## Crystals of space group Pmm2: band gaps

This table contains band gaps of 10 crystals of space group Pmm2. The values come from PBEsol calculations run in GPAW. The geometries were taken from a previous relaxation with PBE. Mean atomic masses are derived from the formulas, not from the calculations.

```
crystal     band gap (eV)  mean atomic mass (u)
CdHg3Te3S             0.0                 141.1
Fe3WMo2Ge2            0.0                  86.1
AgPtMo2               0.0                 123.7
CdSnSeS               0.0                  85.5
Pb2SeS                0.3                 131.4
AlInAsP               0.8                  61.9
MgCd2SnO4             0.8                  54.0
Sr2TiSnO6             2.3                  43.8
KHf2BiO6              3.1                  70.1
ZrTiSi2O8             3.5                  26.9
```

Separating the 4 crystals that contain oxygen from the others gives mean band gaps of 2.4 eV and 0.2 eV, respectively. A larger band gap mostly goes with a lower mean atomic mass in this table.

Pb2SeS and CdSnSeS do not follow this tendency. Pb2SeS has the larger band gap (0.3 eV against 0.0 eV), but its mean atomic mass is higher (131.4 u against 85.5 u). A second exception is KHf2BiO6 against MgCd2SnO4: the band gap of KHf2BiO6 is larger (3.1 eV against 0.8 eV), yet its mean atomic mass is higher (70.1 u against 54.0 u).

Limitation: calculations like these say nothing about whether every crystal listed can be made. Several exist only on paper.